Here you'll find 11 films with (11-20) faces. For each, the surface energy and band gap were calculated with PBEsol in the unnamed plane-wave code.

```json
[
  {"crystal": "AgSnBi(11-20)", "crystal structure": "R-3m", "film": "6.7 Å", "surface energy (J/m²)": 0.5, "band gap (eV)": 0.0},
  {"crystal": "Si6GeC(11-20)", "crystal structure": "R3m", "film": "5.5 Å", "surface energy (J/m²)": 1.1, "band gap (eV)": 0.0},
  {"crystal": "CoCu2Ag(11-20)", "crystal structure": "P-6m2", "film": "5.2 Å", "surface energy (J/m²)": 1.6, "band gap (eV)": 0.0},
  {"crystal": "ScTlS2(11-20)", "crystal structure": "P6_3/mmc", "film": "3.7 Å", "surface energy (J/m²)": 0.5, "band gap (eV)": 2.4},
  {"crystal": "RuMo(11-20)", "crystal structure": "WC type", "film": "4.1 Å", "surface energy (J/m²)": 3.0, "band gap (eV)": 0.0},
  {"crystal": "Na3I2Br(11-20)", "crystal structure": "P-6m2", "film": "6.5 Å", "surface energy (J/m²)": 0.2, "band gap (eV)": 3.5},
  {"crystal": "MgZn4SeS4(11-20)", "crystal structure": "R3m", "film": "7.7 Å", "surface energy (J/m²)": 0.5, "band gap (eV)": 2.4},
  {"crystal": "WSi2(11-20)", "crystal structure": "P6_222", "film": "3.1 Å", "surface energy (J/m²)": 2.4, "band gap (eV)": 0.0},
  {"crystal": "NaNbO3(11-20)", "crystal structure": "R3c", "film": "5.5 Å", "surface energy (J/m²)": 0.8, "band gap (eV)": 3.4},
  {"crystal": "ScZnInO4(11-20)", "crystal structure": "R3m", "film": "6.8 Å", "surface energy (J/m²)": 1.1, "band gap (eV)": 1.9},
  {"crystal": "TaWMoP3(11-20)", "crystal structure": "P3m1", "film": "4.8 Å", "surface energy (J/m²)": 2.5, "band gap (eV)": 0.0}
]
```

In most cases, the crystals with a larger band gap show a lower surface energy. ScZnInO4(11-20) doesn't follow this tendency: its band gap is larger than that of AgSnBi(11-20) (1.9 eV against 0.0 eV), yet its surface energy is higher (1.1 J/m² against 0.5 J/m²). At 3.0 J/m², the surface energy of RuMo(11-20) is the highest surface energy here. The lowest surface energy is that of Na3I2Br(11-20), at 0.2 J/m².